### Computed electron affinity, ionisation energy and minimum direct gap of films with (110) faces

The table below lists electron affinity, ionisation energy and minimum direct gap for 7 films with (110) faces. These are calculated values, obtained with PBE using GPAW 26.7.0.

| crystal | crystal structure | film | electron affinity (eV) | ionisation energy (eV) | minimum direct gap (eV) |
|---|---|---|---|---|---|
| Mg2SO(110) | P4/mmm | 14.6 Å | 2.9 | 5.9 | 3.0 |
| CdTe(110) | – | 9 Å, Te at the surface | 3.9 | 5.3 | 1.4 |
| SiGe(110) | zinc blende | 4.0 Å, H-capped | 2.9 | 5.0 | 2.2 |
| Ge(110) | diamond | 4.1 Å, H-capped | 3.2 | 5.0 | 2.1 |
| PbSnS2(110) | Pmc2_1 | 5.9 Å | 3.2 | 4.4 | 1.2 |
| InBi(110) | – | 10 Å, Bi at the surface | 4.0 | 4.2 | 0.2 |
| C(110) | diamond | 5.1 Å, H-capped | 1.2 | 3.5 | 2.4 |

Looking at the electron affinity, the range runs from 1.2 eV for C(110) up to 4.0 eV for InBi(110). If you compare electron affinities and minimum direct gaps, the crystals with the larger electron affinities mostly have the smaller minimum direct gaps. The trend does not hold everywhere. Mg2SO(110) has a larger electron affinity than C(110) (2.9 eV vs. 1.2 eV), and still its minimum direct gap (3.0 eV) is larger than that of C(110) (2.4 eV).